For 9 crystals of space group Cmcm that contain oxygen, the formation energy and net spin moment per atom were calculated at the PBE level using VASP. The results are collected in the following table. The mean atomic mass column is derived from the formula of each crystal, not calculated. Calculations of this type do not establish that all of these crystals can be made, and some have never been more than a model.

```
crystal,mean atomic mass (u),formation energy (eV/atom),net moment per atom (μB)
FeAsO4,32.46,-1.1484,0.81
RbKNiO2,43.05,-1.1569,0.40
Mn4O5,33.31,-1.4801,1.93
Cr4O5,32.00,-1.5959,1.48
MnPO4,24.98,-1.9901,0.67
VCrO4,27.82,-2.2121,0.50
VPO4,24.32,-2.2377,0.33
KLaCrO4,42.00,-2.3810,0.28
SrLaCoO4,49.92,-2.4151,0.16
```

Of all entries, Mn4O5 has the largest net spin moment per atom (1.93 μB) and SrLaCoO4 the smallest (0.16 μB). As a rule, though not without exception, a crystal with a higher formation energy also has a larger net spin moment per atom. Compare FeAsO4 and Mn4O5: the formation energy is -1.1484 eV/atom for FeAsO4 and -1.4801 eV/atom for Mn4O5, so FeAsO4 has the higher formation energy. Its net spin moment per atom, however, is smaller: 0.81 μB against 1.93 μB. The tendency fails for RbKNiO2 and Cr4O5 too. Although the formation energy of RbKNiO2, -1.1569 eV/atom, is higher than that of Cr4O5, -1.5959 eV/atom, the net spin moment per atom of RbKNiO2, 0.40 μB, is smaller than that of Cr4O5, 1.48 μB.